### Crystals of four elements: Debye temperature and volume per atom

Below are Debye temperature and volume per atom for 13 crystals of four elements. They come from calculations with MACE-MPA-0, carried out in MACE 0.3.16. Unlike the other columns, the mean atomic mass is taken from the formula rather than calculated.

```
crystal	mean atomic mass (u)	elastic Debye temperature (K)	volume per atom (Å³)
ZnCdSn2Sb4 (Ama2)	112.8	141	34.2
GeSnPbC (P3m1)	102.6	157	22.9
MnAg2SnS4 (I-42m)	64.7	199	23.9
Zn2GaAgS4 (Aem2)	54.6	288	21.3
Zr2Pt2SiGe3 (Pmm2)	102.3	301	17.4
Al3Pd2Pt2Ge (P1)	94.6	307	14.8
ZnCu2SnO4 (P-3m1)	46.9	325	13.7
YScTa2O8 (P2)	52.0	400	12.6
Ti2Co3Pt2Ir (C2/m)	106.9	431	13.6
CoNiSiGe (P2_1/m)	54.6	452	12.6
TaNbAl2O8 (I-4)	38.0	463	10.0
ZrHf3AsC3 (Pmmm)	92.2	464	14.4
TiV2WGe8 (C222)	76.2	466	15.2
```

Crystals with a higher Debye temperature tend to have a smaller volume per atom, though not in every case. TiV2WGe8 and YScTa2O8 go against this tendency. TiV2WGe8 has the higher Debye temperature (466 K against 400 K), yet its volume per atom is larger (15.2 Å³ against 12.6 Å³). For the 4 entries that contain tin, the mean Debye temperature is 206 K. The remaining entries give 397 K.